Table of single layers that contain selenium with ionisation energy and electron affinity

13 single layers that contain selenium, each with its ionisation energy and electron affinity. The numbers come from my HSE06@PBE calculations in GPAW. All structures had been relaxed with PBE+D3(BJ) first.

| crystal | ionisation energy (eV) | electron affinity (eV) |
|---|---|---|
| Hf2Se3S | 6.090 | 4.7 |
| InBiSe3 | 5.964 | 4.9 |
| Sb2Se3 | 5.482 | 4.1 |
| ZrHfSe4 | 5.910 | 4.7 |
| Bi2Sb2Te5Se | 5.287 | 4.2 |
| Bi2Te2Se | 5.655 | 4.3 |
| MoSe2 | 5.376 | 3.4 |
| Sn3Se4S2 | 6.454 | 5.0 |
| ZrHf2Se6 | 5.925 | 4.6 |
| GaInTeSe | 5.870 | 3.9 |
| Bi2Sb2Te3Se3 | 5.431 | 4.4 |
| WTeSe | 4.919 | 3.1 |
| Sb4Te3Se3 | 4.589 | 3.9 |

Where the electron affinity is larger, the ionisation energy is mostly higher as well. One exception: Bi2Sb2Te3Se3 has a larger electron affinity than GaInTeSe, 4.4 eV against 3.9 eV, but its ionisation energy is lower, 5.431 eV against 5.870 eV.